### Crystals that contain titanium: minimum direct gap, volume per atom and effective electron mass

Calculations with r2SCAN in VASP were carried out for 9 crystals that contain titanium, and the resulting minimum direct gap, volume per atom and effective electron mass are tabulated below.

<table>
<tr><th>crystal</th><th>structure</th><th>minimum direct gap (eV)</th><th>volume per atom (Å³)</th><th>electron mass (mₑ)</th></tr>
<tr><td>Ba3HfTiO7</td><td>I4mm</td><td>2.409</td><td>15.03</td><td>0.8</td></tr>
<tr><td>HfTiO4</td><td>R-3m</td><td>2.227</td><td>9.95</td><td>1.1</td></tr>
<tr><td>SrSc2TiO6</td><td>R32</td><td>2.631</td><td>12.68</td><td>1.2</td></tr>
<tr><td>NaTi2BiO6</td><td>C2/m</td><td>3.230</td><td>15.29</td><td>1.6</td></tr>
<tr><td>Sr3HfTi2O9</td><td>P-3m1</td><td>2.898</td><td>12.58</td><td>0.7</td></tr>
<tr><td>Li2TiTeO6</td><td>R3</td><td>3.324</td><td>9.83</td><td>1.0</td></tr>
<tr><td>SrTi2SnO6</td><td>Amm2</td><td>2.167</td><td>12.36</td><td>0.9</td></tr>
<tr><td>Ti2SnPb3O9</td><td>P4/mmm</td><td>2.095</td><td>12.58</td><td>0.7</td></tr>
<tr><td>ZrTiO4</td><td>P2_12_12</td><td>3.152</td><td>11.40</td><td>3.6</td></tr>
</table>

Sorting by the effective electron mass does not bring the volume per atom into any recognisable order. Among the crystals listed, the volume per atom is largest for NaTi2BiO6 at 15.29 Å³ and smallest for Li2TiTeO6 at 9.83 Å³.